The calculations covered 8 crystals of space group P-42m that contain nitrogen. They were done in VASP with PBEsol. The table records the elastic constant C12, density, longitudinal speed of sound and elastic constant C33 for each.

```
crystal,C12 (GPa),density (g/cm³),longitudinal speed of sound (km/s),C33 (GPa)
AlGaB2N4,189.80,4.41,10.714,516.6
B4AsPN2,108.43,4.08,10.825,474.4
ScGaB2N4,188.20,4.48,8.771,470.6
ScAl2InN4,140.59,4.48,7.620,241.0
Ga4AsPN2,80.41,5.40,5.929,160.8
Al4AsPN2,74.21,3.31,7.410,153.8
Y2ScGaN4,114.87,4.77,6.057,132.8
In4AsPN2,71.59,5.98,4.630,109.1
```

The density ranged from 3.31 g/cm³ for Al4AsPN2 to 5.98 g/cm³ for In4AsPN2. Density and longitudinal speed of sound tended to move in opposite directions. A higher density usually came with a lower longitudinal speed of sound. The tendency failed for AlGaB2N4 and Al4AsPN2. AlGaB2N4 had a higher density (4.41 g/cm³ against 3.31 g/cm³). But its longitudinal speed of sound of 10.714 km/s was higher than the 7.410 km/s of Al4AsPN2. Compare AlGaB2N4 with ScAl2InN4. Their density values were close, 4.41 g/cm³ and 4.48 g/cm³. Their longitudinal speed of sound values, 10.714 km/s and 7.620 km/s, were clearly apart.